For 10 crystals of space group C2, the maximum atomic spin moments were calculated with r2SCAN using VASP 6.6.1 and are given below. The structures used had been relaxed beforehand with PBE+U. No calculation is involved in the mean atomic mass, which is given by the formula of each crystal.

| crystal | max. spin moment of an atom (μB) | mean atomic mass (u) |
|---|---|---|
| CaCr2SiO6 | 2.95 | 26.81 |
| K4MgCo3F12 | 2.76 | 29.27 |
| Ca4Fe9O17 | 4.08 | 31.16 |
| Fe8Ni3CuO16 | 4.07 | 33.66 |
| CdCoPO5 | 2.92 | 35.29 |
| LiFeSb2O7 | 4.13 | 38.03 |
| La3V5SnO14 | 1.82 | 44.09 |
| Mn2Sn2PbO8 | 1.81 | 52.50 |
| La8MnNi3O17 | 3.06 | 55.66 |
| Ba6MnCo3O12 | 3.23 | 56.71 |

The mean atomic mass and the maximum atomic spin moment vary largely independently of each other in the table. Averaged over the 3 crystals that contain iron, the maximum atomic spin moment is 4.09 μB, compared with 2.65 μB for the rest of the table.